Calculated band gaps for crystals of two elements

We calculated the band gaps of 11 crystals of two elements with evGW0@r2SCAN, using VASP, and collect the values below. Before these calculations, all structures were relaxed with a different method, r2SCAN. The mean atomic mass is not a result of the calculations. It follows directly from the formula.

```
crystal          mean atomic mass (u)  band gap (eV)
AuP2 (P2_1/c)                   86.31          0.261
Ag2S (Cmcm)                     82.60          1.903
BiO2 (C2/c)                     80.33          2.559
MgTe (P4_2/mnm)                 75.95          4.093
MgSe (P4_2/mnm)                 51.64          4.506
SiS2 (C222_1)                   30.74          4.521
MgS (P4_2/mnm)                  28.18          5.467
TiO2 (Fd-3m)                    26.62          6.424
Al2O3 (C2/m)                    20.39          7.806
MgO (P4_2/mnm)                  20.15          6.218
MgO (rock salt)                 20.15          8.188
```

- As the band gap grows, the mean atomic mass tends to fall, though not in every case.
- An exception appears between Al2O3 (band gap 7.806 eV, mean atomic mass 20.39 u) and MgO (P4_2/mnm) (band gap 6.218 eV, mean atomic mass 20.15 u). The band gap is larger for Al2O3, but its mean atomic mass is higher.
- The series MgO (P4_2/mnm) 6.218 eV, MgS 5.467 eV, MgSe 4.506 eV, MgTe 4.093 eV replaces one element by the next heavier one in its group. The band gap drops each time.
- Crystals that contain oxygen (5 in the table) reach a mean band gap of 6.239 eV, compared with 3.458 eV for the rest.
- No crystal in the table exceeds the band gap of MgO (rock salt), and none falls below that of AuP2.